Each row of the table is one of 9 sheets that contain zirconium, and the columns give the layer spacing and energy above the bulk. These values were obtained by calculation with r2SCAN+D3(BJ) in VASP.

\begin{tabular}{lrrr}
\hline
crystal & form & layer spacing (Å) & energy above the bulk (J/m²) \\
\hline
ZrSe3 & 2 layers & 9.4115 & 0.367 \\
ZrHf2Se5S & 2 layers & 6.1808 & 0.345 \\
ZrHf2TiSe8 & 2 layers & 6.1693 & 0.368 \\
ZrPt2Te3Se3 & 2 layers & 6.1592 & 0.434 \\
ZrHfSe3S & 3 layers & 6.1473 & 0.349 \\
ZrSn2Se3S3 & 2 layers & 6.1417 & 0.303 \\
ZrSnSe2S2 & 2 layers & 6.1181 & 0.314 \\
ZrTaSe2S2 & 3 layers & 6.0564 & 0.443 \\
Zr2Hf3S10 & 2 layers & 5.8832 & 0.350 \\
\hline
\end{tabular}

For energy above the bulk, the table runs from 0.303 J/m² for ZrSn2Se3S3 up to 0.443 J/m² for ZrTaSe2S2. For layer spacing and energy above the bulk, this table shows no clear relation. ZrPt2Te3Se3 and ZrSn2Se3S3 have nearly the same layer spacing, 6.1592 Å and 6.1417 Å, but clearly different energy above the bulk: 0.434 J/m² against 0.303 J/m².